For this exercise we took 11 crystals of space group I-42d and calculated their density and effective electron mass with PBE, using Quantum ESPRESSO. The results are in the table. Unlike the other columns, the mean atomic mass needed no calculation. We worked it out from the formula.

```
crystal,density (g/cm³),mean atomic mass (u),electron mass (mₑ)
Ti2SiN4,3.868,26,0.948
AuBS2,6.954,68,0.211
Ge2SiN4,4.957,33,0.290
CdSiAs2,4.851,73,0.036
AlAgTe2,5.134,98,0.104
AgBS2,4.639,46,0.383
LiCuH2,3.521,18,0.619
ZnSiAs2,4.540,61,0.061
MgSiP2,2.241,29,0.357
Zr2SiN4,4.938,38,0.657
LiPN2,2.876,16,0.456
```

As a rule, a higher mean atomic mass went along with a smaller effective electron mass in this table. The rule was a tendency, and it had exceptions. The trend did not hold for every pair. Ti2SiN4 had the higher mean atomic mass (26 u against 16 u), yet its effective electron mass (0.948 mₑ) was larger than that of LiPN2 (0.456 mₑ).

Keep in mind that PBE usually overestimates volumes a little, which makes the densities slightly too low.